### Results for crystals that contain silver: volume per atom, Debye temperature and Poisson's ratio

Each of the 16 crystals that contain silver below was calculated with MACE-MPA-0 in MACE 0.3.16, and the table gives the resulting volume per atom, Debye temperature and Poisson's ratio.

```
crystal	volume per atom (Å³)	elastic Debye temperature (K)	Poisson's ratio
CuAg3SO (R3m)	20.9	117.1	0.46
AgAuPdSn (Pmn2_1)	18.4	154.4	0.41
MnIn2AgS4 (I-42m)	25.0	194.0	0.38
NiCuAgSn (P2_1/m)	15.5	228.6	0.38
ZnAg2SnS4 (Aem2)	23.7	205.8	0.37
TlAgTe (P-6m2)	31.9	113.5	0.36
Al3CuAg (R3m)	15.7	310.9	0.35
Co3Cu2Ag2Rh (P1)	13.5	310.1	0.35
CuAg6Pt7 (Amm2)	16.2	234.2	0.35
AlCoAg (P3m1)	14.3	308.2	0.35
AgMo (P2_1/m)	16.9	284.8	0.34
NaLi4Ag3S4 (P-43m)	18.7	258.1	0.34
AlNiCu2Ag (Pm)	13.7	322.6	0.34
CoCu2Ag (Cmmm)	13.4	324.5	0.34
In2NiAg (P2/m)	20.4	237.2	0.32
Fe5Ni4AgPt2 (Pmm2)	12.9	379.8	0.31
```

The volume per atom ranges from 12.9 Å³ for Fe5Ni4AgPt2 up to 31.9 Å³ for TlAgTe. In most cases a crystal whose Debye temperature is higher than another's has a volume per atom that is smaller. Compare AgMo and NiCuAgSn: the Debye temperature is 284.8 K for AgMo and 228.6 K for NiCuAgSn, while the volume per atom is 16.9 Å³ and 15.5 Å³. So here the higher Debye temperature goes with the larger volume per atom. Averaged over the 3 crystals that contain cobalt, the volume per atom is 13.7 Å³. Over the rest it is 19.2 Å³.